Here 12 crystals that contain antimony are listed with Young's modulus, density and bulk modulus. These values were calculated in UPET 0.3.1 with PET-MAD-S 1.6. Calculations of this kind do not show whether all of these crystals can be made. Some of them exist only on paper.

| crystal | structure | Young's modulus (GPa) | density (g/cm³) | bulk modulus (GPa) |
|---|---|---|---|---|
| Ga5Sb2AsP2 | Pm | 95.38 | 5.04 | 61.47 |
| Al5InSbAs3P2 | Cm | 92.59 | 3.81 | 64.71 |
| Al5Sb3As2 | I-4m2 | 83.18 | 4.03 | 56.78 |
| Al4In6SbAs8P | P1 | 77.37 | 4.87 | 59.47 |
| SrZrSb2 | R-3m | 77.07 | 5.79 | 52.73 |
| Ga2InSb2As | Imm2 | 71.86 | 5.52 | 50.46 |
| Al2GaInSb4 | P-4m2 | 63.35 | 4.91 | 48.02 |
| GaIn2Sb2As | Pm | 61.94 | 5.57 | 48.02 |
| GaIn2Sb2N | P3m1 | 57.98 | 5.96 | 57.11 |
| La2CuPdSb4 | P-4m2 | 56.19 | 7.67 | 63.78 |
| Au4Pb2SbAsP2 | Cm | 47.97 | 9.90 | 61.19 |
| TlSbF8 | Amm2 | 44.25 | 5.77 | 49.57 |

The table shows a tendency. As the Young's modulus grows, the density mostly falls. Compare Ga5Sb2AsP2 with Al5Sb3As2. The Young's modulus of Ga5Sb2AsP2 is higher: 95.38 GPa against 83.18 GPa. The density of Ga5Sb2AsP2 is higher: 5.04 g/cm³ against 4.03 g/cm³. At 9.90 g/cm³, Au4Pb2SbAsP2 has the highest density in the table. At the other end stands Al5InSbAs3P2, with 3.81 g/cm³. Crystals that contain aluminium number 4. Their density averages 4.41 g/cm³. The rest average 6.40 g/cm³.